The table lists the density, Fermi velocity and density of states near the Fermi level of 17 crystals of two elements. All values come from calculations with PW91 in VASP.

```
crystal    structure  density (g/cm³)  mean Fermi velocity (×10⁵ m/s)  DOS within 0.2 eV of the Fermi level (states/eV per atom)
Li2Au            R3m            6.665                             8.2                                                        0.4
MoN        NiAs type            9.049                             6.7                                                        0.5
LiAl           Fd-3m            1.746                             5.5                                                        0.2
Al2Ir         P4/mmm            7.871                             8.5                                                        0.3
NbRh       NiAs type            8.912                             4.1                                                        0.8
GaCo       CsCl type            8.916                             2.5                                                        0.6
GaNi       CsCl type            8.568                             6.8                                                        0.4
GaAs       NiAs type            6.039                             8.5                                                        0.4
HfPt       CsCl type           16.738                             6.3                                                        0.8
PdPt3         P4/mmm           18.379                             3.1                                                        1.9
HfN      zinc blende           10.808                             7.3                                                        0.3
CoPd       CsCl type           10.155                             2.4                                                        1.7
PtMo         WC type           15.488                             5.5                                                        0.8
TiPt       CsCl type           12.518                             3.9                                                        1.4
InSb       rock salt            6.754                             9.6                                                        0.7
AlAg3          Fm-3m            8.444                            13.0                                                        0.3
WP          wurtzite           10.823                             4.6                                                        0.6
```

No crystal here exceeds PdPt3 in density (18.379 g/cm³), and none falls below LiAl (1.746 g/cm³). As a rule, the density is higher where the density of states near the Fermi level is higher, with some exceptions. Compared with HfN, InSb has a higher density of states near the Fermi level (0.7 states/eV per atom against 0.3 states/eV per atom) and still a density that is lower (6.754 g/cm³ against 10.808 g/cm³).